## Calculated densities of states near the Fermi level of crystals of space group I4/mmm

We calculated the densities of states near the Fermi level of 13 crystals of space group I4/mmm with HISS, using the unnamed plane-wave code, and collected the results in the table. The structures themselves were relaxed with r2SCAN, not with the method used for the values. You can get the mean atomic mass from the formula alone, without any calculation of the crystal.

<table>
<tr><th>crystal</th><th>DOS within 0.2 eV of the Fermi level (states/eV per atom)</th><th>mean atomic mass (u)</th></tr>
<tr><td>Al3Ru4Mo</td><td>0.22</td><td>72.65</td></tr>
<tr><td>BaRu2As2</td><td>0.24</td><td>97.86</td></tr>
<tr><td>ScPd7As2</td><td>0.32</td><td>93.97</td></tr>
<tr><td>TiMo8</td><td>0.35</td><td>90.61</td></tr>
<tr><td>In</td><td>0.36</td><td>114.82</td></tr>
<tr><td>BaRh2As2</td><td>0.38</td><td>98.60</td></tr>
<tr><td>CaNi2Ge2</td><td>0.42</td><td>60.54</td></tr>
<tr><td>Ta8Au</td><td>0.55</td><td>182.73</td></tr>
<tr><td>Ta8Pd</td><td>0.58</td><td>172.67</td></tr>
<tr><td>V8Au</td><td>0.66</td><td>67.17</td></tr>
<tr><td>Nb8Au</td><td>0.68</td><td>104.47</td></tr>
<tr><td>V4Pd5</td><td>0.81</td><td>81.76</td></tr>
<tr><td>Ta3Nb2</td><td>1.13</td><td>145.73</td></tr>
</table>

Sorting by density of states near the Fermi level does not sort the crystals by mean atomic mass in any clear way, so the two seem unrelated in this table. Here a step down the group does not always shift the density of states near the Fermi level the same way: V8Au 0.66 states/eV per atom, Nb8Au 0.68 states/eV per atom, Ta8Au 0.55 states/eV per atom. The 3 crystals that contain tantalum have a mean density of states near the Fermi level of 0.75 states/eV per atom, the others one of 0.44 states/eV per atom.